# Computed formation energy, density of states near the Fermi level and net spin moment per atom for a set of crystals that contain carbon

The following table reports calculated formation energy, density of states near the Fermi level and net spin moment per atom for 16 crystals that contain carbon, obtained with PBE in GPAW. Unlike the other columns, the mean atomic mass does not result from the calculations and is obtained from the formula alone.

| crystal | formation energy (eV/atom) | DOS within 0.2 eV of the Fermi level (states/eV per atom) | net moment per atom (μB) | mean atomic mass (u) |
|---|---|---|---|---|
| VSi3C4 (P3m1) | -0.0706 | 0.238 | 0.08 | 22.91 |
| VSi4SnC4 (P3m1) | 0.2994 | 0.327 | 0.21 | 33.00 |
| BaFeCO2 (P4/mmm) | -0.6997 | 0.335 | 0.34 | 47.44 |
| TaCrC2 (P4/mmm) | -0.2181 | 0.507 | 0.56 | 64.24 |
| Ti5TaC4 (P3m1) | -0.6757 | 0.518 | 0.07 | 46.83 |
| CaCoCO2 (P4/mmm) | -0.5966 | 0.623 | 0.05 | 28.60 |
| TiCrCN (R3m) | -0.7220 | 0.639 | 0.49 | 31.47 |
| Mn4AlGaC4 (C2/m) | 0.3031 | 0.650 | 0.92 | 36.45 |
| Mn3GeC (Pm-3m) | -0.0662 | 0.674 | 0.58 | 49.89 |
| V3Ge2Sn2C3 (P3m1) | 0.6761 | 0.723 | 0.44 | 57.15 |
| Mn6AlGaC2 (P4/mmm) | -0.1669 | 0.730 | 0.79 | 45.04 |
| Mn6GaInC2 (P4/mmm) | -0.0722 | 0.734 | 0.96 | 53.82 |
| Mn6GaPbC2 (P4/mmm) | 0.0362 | 0.735 | 0.88 | 63.06 |
| Mn3AlC (Pm-3m) | -0.2061 | 0.740 | 0.78 | 40.76 |
| Ga2Fe3Mo3C2 (P-4m2) | 0.0248 | 0.826 | 0.50 | 61.89 |
| Mn3Zn2Cr3C2 (P4mm) | 0.0539 | 0.982 | 1.06 | 47.56 |

The net spin moment per atom ranges from 0.05 μB for CaCoCO2 to 1.06 μB for Mn3Zn2Cr3C2. For the majority of entries, a crystal whose density of states near the Fermi level is higher than that of another also has a larger net spin moment per atom. For Ga2Fe3Mo3C2 and Mn4AlGaC4 the trend is reversed: Ga2Fe3Mo3C2 has the higher density of states near the Fermi level of the two (0.826 states/eV per atom against 0.650 states/eV per atom), while its net spin moment per atom is smaller (0.50 μB against 0.92 μB). A similar inversion also appears for CaCoCO2 relative to VSi4SnC4: its density of states near the Fermi level is higher (0.623 states/eV per atom against 0.327 states/eV per atom), while its net spin moment per atom of 0.05 μB is smaller than the value of 0.21 μB obtained for VSi4SnC4. V3Ge2Sn2C3 and Mn6GaPbC2 have nearly the same density of states near the Fermi level (0.723 states/eV per atom and 0.735 states/eV per atom) but clearly different values of the net spin moment per atom (0.44 μB and 0.88 μB). The mean net spin moment per atom is 0.85 μB among the 7 crystals that contain manganese and 0.30 μB among the remaining ones.